# Lattice parameter a and maximum atomic spin moment across a set of crystals with the spinel structure

The table below lists the lattice parameter a and maximum atomic spin moment of 9 crystals with the spinel structure, all calculated with r2SCAN in VASP.

```
crystal,a (Å),max. spin moment of an atom (μB)
Al2CuO4,8.07,0.7
LiMn2O4,8.08,2.4
MnCr2S4,10.12,4.3
MnFe2O4,8.45,4.1
Ti2MnO4,8.57,4.3
LiCo2O4,7.93,0.4
ZnCr2O4,8.35,2.9
V2MnO4,8.47,4.4
NaV2O4,8.53,1.5
```

Of the crystals listed, V2MnO4 has the largest maximum atomic spin moment (4.4 μB), while the smallest maximum atomic spin moment belongs to LiCo2O4 (0.4 μB). On the whole, the lattice parameter a follows the maximum atomic spin moment, with crystals of larger maximum atomic spin moment mostly showing a larger lattice parameter a. A counterexample is provided by MnFe2O4, whose maximum atomic spin moment of 4.1 μB is larger than the 1.5 μB of NaV2O4, while its lattice parameter a of 8.45 Å is smaller than that of NaV2O4, which is 8.53 Å. For the 5 crystals that contain manganese, the maximum atomic spin moment averages 3.9 μB. The remaining entries average 1.4 μB.